## Calculated values: transverse speed of sound, elastic constant C33 and band gap of crystals that contain scandium

Listed here are the transverse speed of sound, elastic constant C33 and band gap of 7 crystals that contain scandium. Each value was computed with PBEsol in the unnamed plane-wave code.

```
crystal    structure  transverse speed of sound (km/s)  C33 (GPa)  band gap (eV)
ScInS2      P6_3/mmc                              2.77      118.4          0.282
BaSc2B2O7        R32                              2.37      100.3          4.270
LaScO3         P-6m2                              2.96      343.2          1.474
Sc5InN6        P-3m1                              5.28      412.9          0.273
LiScGe        P6_3mc                              3.86      121.9          0.000
ScNbB4        P6/mmm                              6.78      435.8          0.000
Sc2CuAgS4      I-42m                              1.64       74.7          1.371
```

Where the transverse speed of sound is higher, the elastic constant C33 is mostly higher as well. LiScGe and LaScO3 go against this. The transverse speed of sound of LiScGe is higher, 3.86 km/s against 2.96 km/s. Yet its elastic constant C33 is lower, 121.9 GPa against 343.2 GPa. The transverse speed of sound is highest for ScNbB4 (6.78 km/s) and lowest for Sc2CuAgS4 (1.64 km/s).

Band gaps from PBEsol are usually smaller than measured ones.